Results for crystals of space group C2/m: formation energy and maximum atomic spin moment

Each row gives formation energy and maximum atomic spin moment for one of 9 crystals of space group C2/m. The values come from PBE+U calculations in VASP. Not all of these crystals are known to be makeable. The calculations do not settle this, and some exist only on paper.

```
crystal      formation energy (eV/atom)  max. spin moment of an atom (μB)
TiV2AgF11                         -3.05                               1.9
Rb2NaCo3F12                       -2.57                               3.3
LaCr7O12                          -2.42                               3.1
Li3VGa3O8                         -2.30                               1.0
Mn5CoO8                           -1.82                               4.6
MnCo4SbO8                         -1.63                               3.9
MnCd4O5                           -1.47                               4.6
FeNi3Ag4O8                        -0.93                               4.2
Eu2Y6Ir5C12                       -0.30                               6.7
```

Where the maximum atomic spin moment is larger, the formation energy is mostly higher too. Compare Rb2NaCo3F12 with Li3VGa3O8. The maximum atomic spin moment is 3.3 μB for Rb2NaCo3F12 and 1.0 μB for Li3VGa3O8. The formation energy is -2.57 eV/atom for Rb2NaCo3F12 and -2.30 eV/atom for Li3VGa3O8, so Rb2NaCo3F12 has the lower formation energy despite its larger maximum atomic spin moment. For Eu2Y6Ir5C12 the maximum atomic spin moment is 6.7 μB, the largest value here. For Li3VGa3O8 it is 1.0 μB, the smallest value.